Calculated gap between filled and empty levels and outward shift of the neighbours for point defects in crystals that contain sulfur

The table below lists the gap between filled and empty levels and outward shift of the neighbours of 12 point defects in crystals that contain sulfur, all calculated with PBEsol in VASP.

```
crystal,crystal structure,defect,gap between filled and empty levels (eV),mean outward shift of neighbours (Å)
Pb2SeS,R-3m,"Pb vacancy, cell of 27 atoms",0.000,0.106
TiSn3S8,R-3m,"S vacancy (next to 3 Sn), cell of 23 atoms",0.115,0.055
WS2,–,"S-on-W antisite, sheet, cell of 36 atoms",0.453,0.046
Zn6TeSe3S2,Pm,"S vacancy (site 2 of 2), cell of 23 atoms",0.878,-0.057
ZnS,P6_3mc,"Zn vacancy (site 2 of 2), cell of 31 atoms",0.000,-0.065
Zn5CdSe3S3,P3m1,"S-on-Se antisite (next to 3 Cd and 1 Zn), cell of 36 atoms",0.994,-0.090
GeSnSeS,R3m,"S vacancy, cell of 27 atoms",0.000,-0.128
Cu8SO3,P-42m,"Cu vacancy (next to 2 O), cell of 23 atoms",0.000,-0.181
MgZn2S3,R3m,"S vacancy (next to 4 Zn), cell of 23 atoms",1.660,-0.184
MnS,R-3m,"S vacancy, cell of 27 atoms",0.384,-0.242
KNiPS4,P4_2/mnm,"P vacancy, cell of 27 atoms",0.147,-0.367
CdHgTeS,P3m1,"Te vacancy, cell of 35 atoms",0.017,-0.504
```

Sorting by outward shift of the neighbours leaves the gap between filled and empty levels without a clear pattern. Compare the Cu vacancy in Cu8SO3 and the S vacancy in MgZn2S3. Their outward shifts of the neighbours are close, at −0.181 Å and −0.184 Å, while the gap between filled and empty levels is 0.000 eV for the Cu vacancy in Cu8SO3 and 1.660 eV for the S vacancy in MgZn2S3.